# Table of outward shift of the neighbours and maximum shift of a host atom for point defects in crystals that contain antimony

For 9 point defects in crystals that contain antimony, the table gives the outward shift of the neighbours and maximum shift of a host atom as calculated in SevenNet 0.13.0 at the SevenNet-0+D3(BJ) level.

```
crystal       crystal structure                                                       defect  mean outward shift of neighbours (Å)  max. shift of a host atom (Å)
Bi2Sb2Te3Se3                 Pm         Se vacancy (next to 2 Bi and 4 Sb), cell of 29 atoms                                  0.01                            0.1
GaSb                zinc blende                          Ga-on-Sb antisite, cell of 32 atoms                                 -0.12                            0.1
BiSb3Te6                    R3m                   Te vacancy (site 6 of 6), cell of 29 atoms                                 -0.10                            0.1
Ga8Sb2As3P3                  Pm            As-on-Ga antisite (site 2 of 8), cell of 32 atoms                                  0.04                            0.2
BiSbTe3                       –  Te vacancy (next to 1 Bi and 2 Sb), sheet, cell of 19 atoms                                  0.03                            0.2
SrZnSbF                  P4/nmm                                 Sr vacancy, cell of 31 atoms                                  0.27                            0.3
Al2SbAs                     R3m  Sb-on-Al antisite (next to 3 As and 1 Sb), cell of 28 atoms                                  0.24                            0.3
Ga5Sb2As3                   R3m                   As vacancy (site 2 of 3), cell of 29 atoms                                 -0.43                            0.6
Sb4Se3SI4                    Pm                   Sb vacancy (site 2 of 4), cell of 23 atoms                                 -0.41                            1.9
```

Of all entries, the Sr vacancy in SrZnSbF has the largest outward shift of the neighbours (0.27 Å) and the As vacancy in Ga5Sb2As3 the smallest outward shift of the neighbours (-0.43 Å). Sorting the rows by outward shift of the neighbours leaves the maximum shift of a host atom without any recognisable pattern.